This memo collects calculated density, volume per atom and effective hole mass for 10 crystals that contain sulfur. The calculations were run with r2SCAN+D3(BJ) in GPAW 26.7.0.

```
crystal            density (g/cm³)  volume per atom (Å³)  hole mass (mₑ)
Ga4In4Se7S (P3m1)             5.18                 26.51            0.43
GeSeS (P3m1)                  4.80                 21.18            0.51
AsSI (Pnma)                   4.71                 27.49            0.53
SiSnSe3S (P3m1)               5.00                 23.00            0.53
ZrSeS2 (Pm)                   4.41                 22.04            0.61
WMoSeS3 (P3m1)                6.81                 18.49            0.73
W4TeSe3S4 (Pm)                8.60                 19.76            0.79
Bi2S2ICl (Pmn2_1)             6.30                 28.31            0.96
HgS (P3_221)                  8.13                 23.76            1.14
ZrSn2S6 (C2/m)                4.19                 22.94            1.17
```

There is no clear connection between the density and the effective hole mass of these crystals. At the upper end of the density values is W4TeSe3S4, with 8.60 g/cm³. At the lower end is ZrSn2S6, with 4.19 g/cm³.